## Point defects in crystals that contain gallium compared by distance to the site's neighbours and change in volume per atom

Using the chgnet package at the CHGNet 0.3.0+D3(BJ) level, we have calculated the distance to the site's neighbours and change in volume per atom of 14 point defects in crystals that contain gallium, and the table below sets them side by side.

```
crystal    crystal structure                                            defect  mean distance to neighbours (Å)  change in volume (%)
GaAlP2                    Cm   25% Ni, +0.8% biaxial strain in the (001) plane                             2.20                -2.978
Ga3InTe4                P3m1                                          6.25% As                             2.45                -1.738
GaBPN                  P-6m2                         C-doped, cell of 36 atoms                             1.89                -1.332
GaIn3As4               P-43m                        Fe-doped, cell of 32 atoms                             2.30                -1.216
GaInN2                 P-4m2                        Al-doped, cell of 32 atoms                             1.91                -0.463
Ga3InS4                 P3m1                        Zn-doped, cell of 32 atoms                             2.35                -0.310
Ga4SeS3                 P3m1                        Si-doped, cell of 32 atoms                             2.25                -0.229
Ga2TeS                 P-6m2  25% Zn, +1.5% biaxial strain in the (0001) plane                             2.57                -0.082
Ga2SeS                  P3m1                                          12.5% Zn                             2.42                 0.294
ZnAlGaO4                 R3m                                             25% N                             1.87                 0.975
Ga3InSe3S               P3m1                        Pb-doped, cell of 32 atoms                             2.81                 1.302
GaS                 P6_3/mmc                        As-doped, cell of 32 atoms                             2.38                 2.030
ScAl2GaN4                 Pm                        Cd-doped, cell of 32 atoms                             2.25                 2.479
Ga3InO6                   Cm                                          11.1% Pb                             2.16                 4.154
```

The change in volume per atom is largest for Ga3InO6 with 11.1% Pb, where it reaches 4.154 %, and smallest for GaAlP2 with 25% Ni, where it comes to -2.978 %. Comparing the distance to the site's neighbours with the change in volume per atom, we find no clear pattern connecting the two for these crystals.